You'll find 13 films that contain nitrogen listed below together with their ionisation energy and surface energy, each calculated with r2SCAN+rVV10 using the unnamed plane-wave code.

```json
[
  {"crystal": "NaGe2N3(110)", "crystal structure": "Cmc2_1", "film": "15.1 Å", "ionisation energy (eV)": 4.9, "surface energy (J/m²)": 1.418},
  {"crystal": "Al2PN(11-20)", "crystal structure": "P3m1", "film": "5.2 Å", "ionisation energy (eV)": 5.6, "surface energy (J/m²)": 0.927},
  {"crystal": "WMoN2(11-20)", "crystal structure": "P3m1", "film": "5.8 Å", "ionisation energy (eV)": 4.2, "surface energy (J/m²)": 1.645},
  {"crystal": "ScInN2(110)", "crystal structure": "P4/mmm", "film": "9.1 Å", "ionisation energy (eV)": 3.9, "surface energy (J/m²)": 1.331},
  {"crystal": "SiGeN2O(010)", "crystal structure": "Cm", "film": "9.0 Å", "ionisation energy (eV)": 6.8, "surface energy (J/m²)": 2.201},
  {"crystal": "Y2ScGaN4(11-20)", "crystal structure": "R3m", "film": "6.6 Å", "ionisation energy (eV)": 3.5, "surface energy (J/m²)": 2.100},
  {"crystal": "ZrZnN2(11-20)", "crystal structure": "P3m1", "film": "6.5 Å", "ionisation energy (eV)": 4.6, "surface energy (J/m²)": 1.782},
  {"crystal": "YScInN3(110)", "crystal structure": "I4mm", "film": "4.7 Å", "ionisation energy (eV)": 3.7, "surface energy (J/m²)": 1.210},
  {"crystal": "KCSN(010)", "crystal structure": "Pbcm", "film": "6.6 Å", "ionisation energy (eV)": 6.4, "surface energy (J/m²)": 0.282},
  {"crystal": "ScAlN2(010)", "crystal structure": "Pna2_1", "film": "10.3 Å", "ionisation energy (eV)": 4.8, "surface energy (J/m²)": 2.088},
  {"crystal": "ZnMoN2(11-20)", "crystal structure": "P6_3/mmc", "film": "7.2 Å", "ionisation energy (eV)": 4.1, "surface energy (J/m²)": 3.067},
  {"crystal": "LaY4N5(11-20)", "crystal structure": "R-3m", "film": "3.5 Å", "ionisation energy (eV)": 2.7, "surface energy (J/m²)": 1.688},
  {"crystal": "Si2N2O(010)", "crystal structure": "Cmc2_1", "film": "11.0 Å", "ionisation energy (eV)": 6.8, "surface energy (J/m²)": 2.417}
]
```

ZnMoN2(11-20) has the highest surface energy in the table, at 3.067 J/m², and KCSN(010) the lowest, at 0.282 J/m². The ionisation energy and the surface energy seem to vary quite independently of each other in these crystals.